The table lists 17 films that contain silver with their ionisation energy, electron affinity, surface energy and band gap, calculated with PBEsol in GPAW.

\begin{tabular}{lrrrrrr}
\hline
crystal & crystal structure & film & ionisation energy (eV) & electron affinity (eV) & surface energy (J/m²) & band gap (eV) \\
\hline
SrAgSF(100) & P4/nmm & 4.0 Å & 4.6 & 3.40 & 0.7 & 1.2 \\
RbHfAgTe3(010) & P2\_1/m & 8.3 Å & 4.7 & 3.51 & 0.3 & 1.1 \\
AlGaAg2As2I2(100) & C2 & 6.1 Å & 4.8 & 3.68 & 0.3 & 1.1 \\
CuAgS(010) & Cmcm & 13.5 Å & 4.8 & 4.62 & 0.4 & 0.2 \\
AgI(110) & rock salt & 6.3 Å & 5.1 & 4.82 & 0.3 & 0.3 \\
YAgTe2(100) & P-42\_1m & 17.3 Å & 5.2 & 4.62 & 0.5 & 0.6 \\
Na2Ag3Cl5(010) & C2/m & 7.9 Å & 5.3 & 3.36 & 0.3 & 1.9 \\
KAgBr2(10-10) & P-3m1 & 11.0 Å & 5.3 & 3.26 & 0.1 & 2.1 \\
GaAgTeSe(11-20) & P3m1 & 5.8 Å & 5.3 & 4.38 & 0.0 & 1.0 \\
Ag2O(111) & Pn-3m & 5.4 Å & 5.4 & 4.66 & 0.6 & 0.7 \\
Ag2Se(100) & Cmcm & 4.6 Å & 5.5 & 3.73 & 0.4 & 1.8 \\
Al3Cu2AgO6(100) & C2/m & 19.4 Å & 5.6 & 5.05 & 2.8 & 0.5 \\
Li2AgCl3(010) & Immm & 13.1 Å & 5.6 & 2.85 & 0.2 & 2.8 \\
AgF(001) & rock salt & 4.9 Å & 5.8 & 5.68 & 0.3 & 0.2 \\
AlAgS2(110) & I-42d & 8.0 Å & 6.0 & 4.00 & 0.5 & 2.0 \\
AlAgSe2(110) & I-42d & 4.2 Å & 6.1 & 3.60 & 0.3 & 2.5 \\
LaAgF4(11-20) & R-3m & 4.1 Å & 6.7 & 3.03 & 0.3 & 3.7 \\
\hline
\end{tabular}

The electron affinity and the band gap tend to move in opposite directions: a larger electron affinity usually means a smaller band gap. For AlAgS2(110) and RbHfAgTe3(010), the electron affinity is 4.00 eV and 3.51 eV, and the band gap is 2.0 eV and 1.1 eV. Here the crystal with the larger electron affinity has the larger band gap, against the tendency. AlAgSe2(110) and Na2Ag3Cl5(010) also do not follow the rule. Judged by electron affinity, AlAgSe2(110) ranks above Na2Ag3Cl5(010) (3.60 eV against 3.36 eV), whereas its band gap is larger than that of Na2Ag3Cl5(010), at 2.5 eV compared with 1.9 eV.